Crystals that contain zirconium compared by band gap and formation energy

Using VASP with HSE06, we obtained the band gap and formation energy of 8 crystals that contain zirconium, listed in the table below. Unlike the other columns, the mean atomic mass comes from the formula and not from the calculations.

```
crystal      structure  band gap (eV)  formation energy (eV/atom)  mean atomic mass (u)
CaZrAl2O6          R32          5.358                      −3.217                    28
SrZrAl2O6          R32          5.079                      −3.151                    33
ZrSiS4        I4_1/amd          2.509                      −1.126                    41
Zr3SnO8           Immm          4.306                      −3.120                    43
Zr2HfTiO8         C222          4.657                      −3.554                    45
Zr2HfTiS2O6         C2          2.360                      −2.809                    47
Ba3ZrTi2O9       P-3m1          3.643                      −3.341                    50
ZrS          NiAs type          0.000                      −1.727                    62
```

In most pairs of crystals, the one with the higher formation energy has the smaller band gap. An exception appears between CaZrAl2O6 (formation energy −3.217 eV/atom, band gap 5.358 eV) and Zr2HfTiO8 (formation energy −3.554 eV/atom, band gap 4.657 eV). The formation energy is higher for CaZrAl2O6, but its band gap is larger. Crystals that contain sulfur (3 in the table) reach a mean formation energy of −1.887 eV/atom, compared with −3.277 eV/atom for the rest. The formation energy is highest for ZrSiS4 at −1.126 eV/atom and lowest for Zr2HfTiO8 at −3.554 eV/atom.

It remains open from these calculations whether all of the crystals can be made, since some exist only on paper.